### Table of electron affinity, ionisation energy and band gap for films with (11-20) faces

Below are the electron affinity, ionisation energy and band gap of 10 films with (11-20) faces. The values come from PBE+D3(BJ) calculations done in VASP, not from measurement. The relaxation of the structures was carried out with PBEsol, before the calculations reported here.

\begin{tabular}{lrrrrr}
\hline
crystal & crystal structure & film & electron affinity (eV) & ionisation energy (eV) & band gap (eV) \\
\hline
CsKBr2(11-20) & P-3m1 & 4.7 Å & 1.78 & 6.13 & 4.35 \\
Mg2BrCl3(11-20) & P-6m2 & 6.5 Å & 3.57 & 6.66 & 3.08 \\
Zn3BeSeS3(11-20) & P3m1 & 7.5 Å & 3.19 & 5.95 & 2.76 \\
Zn2SeS(11-20) & R3m & 3.9 Å & 3.22 & 5.89 & 2.67 \\
AlInAsP(11-20) & P3m1 & 8.2 Å & 3.79 & 5.45 & 1.66 \\
Ga3SbAs2(11-20) & P3m1 & 4.1 Å & 3.76 & 5.04 & 1.28 \\
Na3LiS4(11-20) & P-6m2 & 10.8 Å & 3.03 & 4.20 & 1.17 \\
AlGaInAs3(11-20) & P3m1 & 8.2 Å & 3.97 & 5.06 & 1.09 \\
GaP(11-20) & wurtzite & 5.7 Å & 4.56 & 5.65 & 1.09 \\
Li2SnN2(11-20) & P-3m1 & 4.9 Å & 3.73 & 4.25 & 0.52 \\
\hline
\end{tabular}

At the top of the range in band gap sits CsKBr2(11-20) with 4.35 eV, and at the bottom Li2SnN2(11-20) with 0.52 eV. In most cases, the crystal with the larger band gap also has the higher ionisation energy.

An example that does not fit is Ga3SbAs2(11-20), whose band gap (1.28 eV) is larger than that of GaP(11-20) (1.09 eV), although its ionisation energy (5.04 eV) is lower than that of GaP(11-20) (5.65 eV). Splitting the table helps here: 3 crystals contain gallium, with a mean band gap of 1.15 eV, while the other crystals average 2.32 eV.